**Computed distance to the site's neighbours and change in volume per atom for point defects in crystals that contain cobalt**

This report covers 10 point defects in crystals that contain cobalt. Their distance to the site's neighbours and change in volume per atom were obtained from EAM calculations carried out in LAMMPS and are given in the following table.

| crystal | crystal structure | defect | mean distance to neighbours (Å) | change in volume (%) |
|---|---|---|---|---|
| FeCo3Ni3Pt | P4mm | 8.33% Cu, −1.5% biaxial strain in the (001) plane | 2.51 | 0.11 |
| CoNiCu2 | Cm | 16.7% Pt | 2.55 | 0.28 |
| Co | fcc | 6.25% Ni | 2.51 | -0.17 |
| Co3Cu | P-6m2 | 16.7% Ni | 2.51 | -0.11 |
| FeCo6Pt7 | P4/mmm | 14.3% Pb | 3.00 | 6.45 |
| Co3Ni2Pt2 | I4/mmm | 25% Ag | 2.64 | 1.70 |
| Co5Pd | P-6m2 | 5% Fe | 2.58 | 0.06 |
| Co9Pd5 | P3m1 | 3.7% Fe | 2.60 | 0.06 |
| Fe3Co5Pd2 | P3m1 | 16.7% Cu | 2.61 | 0.23 |
| ZrCo2 | cubic Laves | Fe-doped, cell of 24 atoms | 2.44 | -0.13 |

At the upper end of the range, FeCo6Pt7 with 14.3% Pb reaches a change in volume per atom of 6.45 %. At the lower end stands Co with 6.25% Ni, with -0.17 %. Where the change in volume per atom is larger, the distance to the site's neighbours is usually larger too. One departure from the trend concerns CoNiCu2 with 16.7% Pt and Co9Pd5 with 3.7% Fe. With a change in volume per atom of 0.28 %, CoNiCu2 with 16.7% Pt lies above Co9Pd5 with 3.7% Fe at 0.06 %, but its distance to the site's neighbours, 2.55 Å, is smaller than that of Co9Pd5 with 3.7% Fe, 2.60 Å. The 3 crystals that contain platinum have a mean change in volume per atom of 2.75 %, compared with 0.03 % for the others.